# Calculated density and mean nearest-neighbour distance of crystals that contain tungsten

Calculations with PBEsol in the unnamed plane-wave code yield the density and mean nearest-neighbour distance of 15 crystals that contain tungsten, which the table collects. The mean atomic mass requires no calculation of the crystal. It follows from the formula alone.

| crystal | structure | density (g/cm³) | mean atomic mass (u) | mean nearest-neighbour distance (Å) |
|---|---|---|---|---|
| ZrW2 | cubic Laves | 14.0 | 153 | 2.83 |
| W3Mo | P2/m | 17.2 | 162 | 2.72 |
| WMo | Pmm2 | 15.0 | 140 | 2.72 |
| TiTa2CrW2 | C2/m | 14.4 | 138 | 2.67 |
| TaW4Si7Ge3 | Cm | 10.5 | 89 | 2.62 |
| WMoSi4 | Cmmm | 8.1 | 65 | 2.59 |
| HfTi2WSi4 | Pm | 8.0 | 71 | 2.48 |
| MnCo2WP2 | Pmn2_1 | 10.2 | 70 | 2.26 |
| TaWC2 | P-6m2 | 15.0 | 97 | 2.20 |
| TaW2MoC4 | Pmm2 | 13.7 | 87 | 2.18 |
| Ti3WC4 | I4/mmm | 7.9 | 47 | 2.14 |
| V2WCN2 | Amm2 | 9.9 | 54 | 2.09 |
| Zr3WO8 | P1 | 7.2 | 49 | 2.05 |
| HfWO5 | Amm2 | 7.5 | 63 | 1.91 |
| NaInW2O8 | P2 | 7.2 | 53 | 1.90 |

As a tendency, the mean atomic mass is higher in those crystals whose mean nearest-neighbour distance is larger. WMoSi4 and TaWC2 go against this tendency: WMoSi4 has the larger mean nearest-neighbour distance of the two (2.59 Å against 2.20 Å), yet its mean atomic mass, 65 u, is lower than that of TaWC2, 97 u. The largest mean nearest-neighbour distance in the table belongs to ZrW2, the smallest mean nearest-neighbour distance to NaInW2O8.